Point defects in crystals that contain bismuth: gap between filled and empty levels and maximum atomic spin moment

This report covers 10 point defects in crystals that contain bismuth. Their gap between filled and empty levels and maximum atomic spin moment were obtained from r2SCAN calculations carried out with the unnamed plane-wave code. Before these calculations, the structures had already been relaxed with PBE.

| crystal | crystal structure | defect | gap between filled and empty levels (eV) | max. spin moment of an atom (μB) |
|---|---|---|---|---|
| BiFeO3 | R3c | O vacancy, cell of 29 atoms | 0.69 | 3.76 |
| InBiSe3 | – | Ca-doped, sheet, cell of 35 atoms | 0.00 | 0.06 |
| FeBiSO2 | P4mm | Fe-on-Bi antisite, cell of 30 atoms | 1.01 | 3.77 |
| Mg6BiSbAs2 | C2 | As vacancy (site 1 of 2), cell of 29 atoms | 0.00 | 0.07 |
| KBiTe2 | R-3m | As-doped, −0.8% biaxial strain in the (0001) plane, cell of 28 atoms | 0.00 | 0.17 |
| BiVO4 | Pbcn | O vacancy (2-fold site), cell of 47 atoms | 0.40 | 0.71 |
| Al4Bi2O9 | Pbam | Al vacancy (6-fold site), cell of 29 atoms | 0.00 | 0.51 |
| AgBiP2S6 | – | Pb-doped, sheet, cell of 30 atoms | 0.00 | 0.07 |
| Ti4Bi2O11 | C2/m | Bi vacancy, cell of 33 atoms | 0.63 | 0.59 |
| NaTi2BiO6 | C2/m | F-doped, cell of 30 atoms | 0.68 | 0.12 |

Averaged over the 6 crystals that contain oxygen, the gap between filled and empty levels is 0.57 eV. For the remaining crystals the average is 0.00 eV. There is a tendency in the table: a larger gap between filled and empty levels mostly comes with a larger maximum atomic spin moment. The tendency does not hold for F-doped NaTi2BiO6 and the O vacancy in BiVO4. The gap between filled and empty levels of F-doped NaTi2BiO6 is larger, 0.68 eV compared with 0.40 eV, but its maximum atomic spin moment, 0.12 μB, is smaller than that of the O vacancy in BiVO4, 0.71 μB.